# The density and volume per atom of selected crystals that contain oxygen, as calculated

What follows is a table of density and volume per atom for 12 crystals that contain oxygen, computed with VASP at the RPBE+D3 level. The mean atomic mass in the table is not a result of the calculations but follows directly from the chemical formula.

```
crystal  structure  density (g/cm³)  mean atomic mass (u)  volume per atom (Å³)
NiO      rock salt             6.52                 37.35                   9.5
MgO2          Pa-3             3.17                 18.77                   9.8
TiO2      P4_2/mnm             4.14                 26.62                  10.7
BPO4           I-4             2.74                 17.63                  10.7
TiO2          C2/m             3.96                 26.62                  11.2
SnO2        rutile             6.61                 50.24                  12.6
HfO2      P4_2/mnm             9.18                 70.16                  12.7
BaTiO3        P4mm             5.67                 46.64                  13.7
CdO      rock salt             7.59                 64.20                  14.0
WO3         P4/nmm             6.68                 57.96                  14.4
BiClO       P4/nmm             7.33                 86.81                  19.7
Sr3SnO       Pm-3m             4.69                 79.51                  28.1
```

The density is highest for HfO2, with 9.18 g/cm³, and lowest for BPO4, with 2.74 g/cm³. Across the table, crystals with a higher mean atomic mass tend to have a higher density as well, although the trend is not strict. Set against SnO2, Sr3SnO breaks the pattern: with 79.51 u its mean atomic mass is higher than the 50.24 u of SnO2, but with 4.69 g/cm³ its density is lower than the 6.61 g/cm³ of SnO2. Even with heavier atoms, Sr3SnO ends up less dense than SnO2, because its volume per atom of 28.1 Å³ exceeds the 12.6 Å³ of SnO2 by enough to compensate. Since density is simply mean atomic mass over volume per atom, nothing else is needed to explain this.